This table covers 10 crystals of space group P4mm. Their band gap and effective electron mass were calculated with LDA using FLEUR. The geometries used here come from an earlier relaxation with rev-vdW-DF2.

| crystal | band gap (eV) | electron mass (mₑ) |
|---|---|---|
| CdSn3O4 | 0.5 | 0.95 |
| ZnGeO2 | 1.5 | 0.94 |
| MgGeO2 | 1.4 | 0.78 |
| CdPbO2 | 1.4 | 0.68 |
| MgPbO2 | 1.8 | 0.58 |
| MgSn3O4 | 1.2 | 0.49 |
| SrSnO2 | 1.1 | 0.41 |
| ZnSnO2 | 1.5 | 0.34 |
| BaSnO2 | 0.8 | 0.31 |
| GePbO2 | 1.0 | 0.29 |

Between GePbO2, at 0.29 mₑ, and CdSn3O4, at 0.95 mₑ, lie all other effective electron masses of the table. Sorting the table by band gap does not bring the effective electron masses into any clear order.